**Table of crystals that contain arsenic with their mean nearest-neighbour distance, effective electron mass and effective hole mass**

Below you'll find mean nearest-neighbour distance, effective electron mass and effective hole mass for 11 crystals that contain arsenic. These are calculated values (PBE, run in GPAW). The mean atomic mass doesn't come out of the calculations at all. It is fixed by the formula.

| crystal | structure | mean nearest-neighbour distance (Å) | electron mass (mₑ) | hole mass (mₑ) | mean atomic mass (u) |
|---|---|---|---|---|---|
| Zn2As2O7 | C2/m | 1.78 | 0.273 | 1.7 | 35.69 |
| Al6AsP5 | P3m1 | 2.40 | 0.351 | 0.4 | 32.64 |
| Al2SbAs | Pmc2_1 | 2.54 | 0.132 | 0.2 | 62.66 |
| Al2SbAs | R3m | 2.54 | 0.085 | 0.2 | 62.66 |
| Al5GaSb2As4 | P1 | 2.52 | 0.084 | 0.2 | 62.32 |
| B8BiSb3As4 | I-4m2 | 2.16 | 0.314 | 0.2 | 60.03 |
| AlIn2AsP2 | Cm | 2.49 | 0.069 | 0.1 | 65.58 |
| CsCa4AsO3 | P-6m2 | 2.42 | 0.363 | 2.0 | 46.24 |
| Al3In3SbAs2P3 | P31m | 2.53 | 0.078 | 0.1 | 65.83 |
| Al3In2As5 | R3m | 2.51 | 0.048 | 0.1 | 68.52 |
| Al4SbAs2P | P3m1 | 2.48 | 0.168 | 0.3 | 51.31 |

As a rule, a larger mean nearest-neighbour distance goes along with a higher mean atomic mass in this table, though it doesn't hold for every pair. Al2SbAs (Pmc2_1) doesn't fit that tendency. Its mean nearest-neighbour distance is larger than that of Al3In2As5 (2.54 Å against 2.51 Å), yet its mean atomic mass is lower (62.66 u against 68.52 u). Al5GaSb2As4 and AlIn2AsP2 are another exception: Al5GaSb2As4 has the larger mean nearest-neighbour distance (2.52 Å against 2.49 Å), but its mean atomic mass is lower (62.32 u against 65.58 u). With 2.51 Å and 2.48 Å, Al3In2As5 and Al4SbAs2P are almost level in mean nearest-neighbour distance. Their mean atomic mass is another matter: 68.52 u against 51.31 u. These results don't settle whether all of the crystals can be made. Some are known only from calculations.